For 8 crystals that contain bromine, the band gap and effective hole mass were calculated at the HSE06 level in VASP. The results are tabulated below.

| crystal | structure | band gap (eV) | hole mass (mₑ) |
|---|---|---|---|
| LiPbBr3 | cubic perovskite | 2.12 | 0.157 |
| CsPbBr3 | cubic perovskite | 2.31 | 0.171 |
| RbPbBr3 | cubic perovskite | 2.32 | 0.169 |
| CsRb3Pb4Br12 | Im-3m | 2.32 | 0.171 |
| CsRbPb2Br6 | P4/mmm | 2.33 | 0.172 |
| Cs3RbPb4Br12 | Im-3m | 2.34 | 0.173 |
| CsIBr2 | R-3m | 3.05 | 1.601 |
| Na2InH4BrO4 | P4/nmm | 4.78 | 1.733 |

The largest band gap in the table belonged to Na2InH4BrO4, at 4.78 eV, and the smallest to LiPbBr3, at 2.12 eV. As a rule, where the effective hole mass was larger, the band gap was larger too. Against the tendency, CsPbBr3 shows a larger effective hole mass than RbPbBr3 (0.171 mₑ vs. 0.169 mₑ), while its band gap is smaller (2.31 eV vs. 2.32 eV).